## The density and mean nearest-neighbour distance of crystals of space group I4/mmm

The table below gives the density and mean nearest-neighbour distance of 13 crystals of space group I4/mmm, calculated with PET-MAD-S 1.6 in UPET. The mean atomic mass follows from the formula of each crystal and was not calculated.

```
crystal,density (g/cm³),mean atomic mass (u),mean nearest-neighbour distance (Å)
Li2BC2,1.63,9.7,1.739
Sr2ZnAs2,4.10,78.1,2.605
ZnGe2H6,4.26,24.1,1.914
Li4AgI5,4.68,77.0,2.983
LaC2,5.24,54.3,1.738
SrFe2P2,5.27,52.3,2.387
Ba3Sn2Te7,5.66,128.6,3.057
Al2Ru,6.24,51.7,2.583
La2ZnO4,7.06,58.2,2.147
LaPd2Si2,7.45,81.6,2.620
NbGe2,8.13,79.4,2.779
Hf4NbN5,12.67,87.7,2.228
IrRe3,21.48,187.7,2.734
```

Of all the crystals listed, IrRe3 has the highest density (21.48 g/cm³) and Li2BC2 the lowest (1.63 g/cm³). On the whole, density and mean atomic mass move in the same direction here. Crystals with a higher density mostly show a higher mean atomic mass. The tendency does not hold everywhere. Take Al2Ru and Sr2ZnAs2: Al2Ru has the higher density, 6.24 g/cm³ against 4.10 g/cm³, but its mean atomic mass of 51.7 u is lower than the 78.1 u of Sr2ZnAs2. The comparison of Sr2ZnAs2 and Al2Ru shows that mass alone does not set the density. Sr2ZnAs2 has the heavier atoms, yet its volume per atom of 31.66 Å³ exceeds the 13.76 Å³ of Al2Ru by enough to make Sr2ZnAs2 the less dense crystal.